**The minimum optical phonon frequency, Young's modulus and elastic constant C11 of crystals of space group P-3m1 from calculation**

For each of 11 crystals of space group P-3m1, the table gives the minimum optical phonon frequency, Young's modulus and elastic constant C11 as calculated with PBE in the unnamed code.

| crystal | min. optical phonon at Γ (cm⁻¹) | Young's modulus (GPa) | C11 (GPa) |
|---|---|---|---|
| AlGaCu2O4 | 62 | 179 | 248.25 |
| ScGaCu2O4 | 52 | 134 | 200.37 |
| Hg2PbSe2S | -78 | 44 | 78.38 |
| Ba3ZrSn2O9 | 89 | 219 | 257.59 |
| AuPtSn2 | 51 | 70 | 116.93 |
| AgPtSn2 | 67 | 62 | 101.66 |
| Mg2SnSe3 | 61 | 80 | 93.24 |
| LaScAl2O6 | 105 | 177 | 214.27 |
| Fe2Ni9Pt | 97 | 241 | 349.05 |
| MgPb2Te2Se | 45 | 59 | 71.52 |
| Mn2Pd | 82 | 134 | 185.93 |

The minimum optical phonon frequency is highest for LaScAl2O6 (105 cm⁻¹) and lowest for Hg2PbSe2S (-78 cm⁻¹). Crystals with a higher minimum optical phonon frequency mostly have a higher Young's modulus as well. The tendency does not hold for AgPtSn2 and ScGaCu2O4. With 67 cm⁻¹ against 52 cm⁻¹, AgPtSn2 has the higher minimum optical phonon frequency, but its Young's modulus, 62 GPa, is lower than that of ScGaCu2O4, 134 GPa. The 3 crystals that contain selenium have a mean minimum optical phonon frequency of 9 cm⁻¹, the others a mean of 76 cm⁻¹.

A note on the table: I print imaginary phonon frequencies with a minus sign. If any row contains one, the structure is not stable in this form.